We report the mean nearest-neighbour distance and layer spacing of 9 sheets that contain phosphorus. All values were obtained from SevenNet-0+D3(BJ) calculations performed with SevenNet.

```
crystal                      form  mean nearest-neighbour distance (Å)  layer spacing (Å)
Cd2PCl       parallel, Cd over Cd                                2.541             6.5281
NbInP2Br2                2 layers                                2.530             6.0857
CuSbPCl                  2 layers                                2.494             7.1130
Zn2PI                    3 layers                                2.415             7.2436
CdPSe3                   2 layers                                2.330             6.4146
Si3Ge3As2P4              2 layers                                2.317             6.7081
Cu2WP2Cl2                4 layers                                2.282             5.2716
Al2PCl                   2 layers                                2.236            10.8346
ZnCdP2S6                 2 layers                                2.149             6.4271
```

No consistent trend connects the mean nearest-neighbour distance with the layer spacing in the present data. The mean nearest-neighbour distance ranges from 2.149 Å for ZnCdP2S6 to 2.541 Å for Cd2PCl.